For 14 crystals of space group Cmmm that contain oxygen, the density, band gap and mean nearest-neighbour distance were calculated with PBE, using CP2K, and are collected in the following table. The mean atomic mass is listed for reference. It follows from the formula and is not a result of the calculations.

| crystal | density (g/cm³) | band gap (eV) | mean atomic mass (u) | mean nearest-neighbour distance (Å) |
|---|---|---|---|---|
| HfWO4 | 9.8 | 0.000 | 71.1 | 2.03 |
| HfTaO4 | 9.6 | 0.000 | 70.6 | 2.05 |
| W3O8 | 8.9 | 0.000 | 61.8 | 1.91 |
| Hf3GeO8 | 8.6 | 2.323 | 61.3 | 2.00 |
| NbIr2RuO8 | 8.8 | 0.000 | 58.9 | 1.99 |
| Hf3SiO8 | 8.5 | 2.768 | 57.6 | 1.93 |
| W2SeS6O3 | 4.3 | 0.000 | 57.3 | 2.12 |
| YTaO4 | 6.9 | 2.726 | 55.6 | 2.03 |
| TiNbW2O8 | 7.8 | 0.000 | 53.0 | 1.99 |
| Ge3PbO8 | 6.9 | 0.000 | 46.1 | 1.95 |
| NbInO4 | 5.9 | 1.878 | 45.3 | 2.02 |
| Na3BiO4 | 5.1 | 0.506 | 42.7 | 2.27 |
| ZrNb3O8 | 5.6 | 0.000 | 41.5 | 2.06 |
| ScTaAl2O7 | 5.4 | 2.153 | 35.6 | 1.93 |

The highest density in the table is found for HfWO4 (9.8 g/cm³), and the lowest for W2SeS6O3 (4.3 g/cm³). Where the density is higher, the mean atomic mass is mostly higher too. This does not hold for NbInO4 and W2SeS6O3. The density of NbInO4 is higher (5.9 g/cm³ against 4.3 g/cm³), but its mean atomic mass is lower, at 45.3 u against 57.3 u. Although the atoms of W2SeS6O3 are heavier, it is the less dense of the two because they take up more room, with a volume per atom of 22.2 Å³ against 12.9 Å³ for NbInO4. Density is the mean atomic mass divided by the volume per atom, so the larger volume outweighs the extra mass. The mean density is 9.1 g/cm³ among the 4 crystals that contain hafnium and 6.6 g/cm³ among the others.